**Formation energy, mean nearest-neighbour distance and minimum direct gap of selected crystals of three elements**

Calculation setup: r2SCAN, code VASP. The table gives formation energy, mean nearest-neighbour distance and minimum direct gap for 10 crystals of three elements.

\begin{tabular}{lrrrr}
\hline
crystal & structure & formation energy (eV/atom) & mean nearest-neighbour distance (Å) & minimum direct gap (eV) \\
\hline
Si2CO6 & C2 & -2.33 & 1.483 & 7.28 \\
NbVO5 & Pmn2\_1 & -2.69 & 1.767 & 2.27 \\
HfSiC2 & R3m & -0.17 & 1.965 & 1.60 \\
SrVN2 & P2\_1/c & -1.31 & 2.011 & 0.46 \\
Mg3Cd2O5 & Immm & -2.25 & 2.135 & 2.44 \\
Si5GeP8 & Cc & -0.01 & 2.235 & 0.79 \\
Li6NCl3 & P-3m1 & -1.46 & 2.255 & 2.83 \\
Pt8SeS7 & P1 & -0.49 & 2.330 & 0.44 \\
CdHg5Te6 & P1 & -0.21 & 2.723 & 0.98 \\
LaAuTe2 & Pnnm & -1.15 & 2.766 & 1.81 \\
\hline
\end{tabular}

Minimum direct gap and formation energy run against each other here: a larger minimum direct gap mostly comes with a lower formation energy. Compare HfSiC2 with SrVN2: minimum direct gap 1.60 eV against 0.46 eV, so HfSiC2 has the larger minimum direct gap. Its formation energy, -0.17 eV/atom, is still higher than the -1.31 eV/atom of SrVN2.

A further exception is Si5GeP8 against Pt8SeS7. Si5GeP8 has 0.79 eV for minimum direct gap and Pt8SeS7 has 0.44 eV, so Si5GeP8 has the larger minimum direct gap, while the formation energy of Si5GeP8 (-0.01 eV/atom) is higher than that of Pt8SeS7 (-0.49 eV/atom). The 3 crystals that contain oxygen have a mean formation energy of -2.42 eV/atom, the rest a mean of -0.69 eV/atom.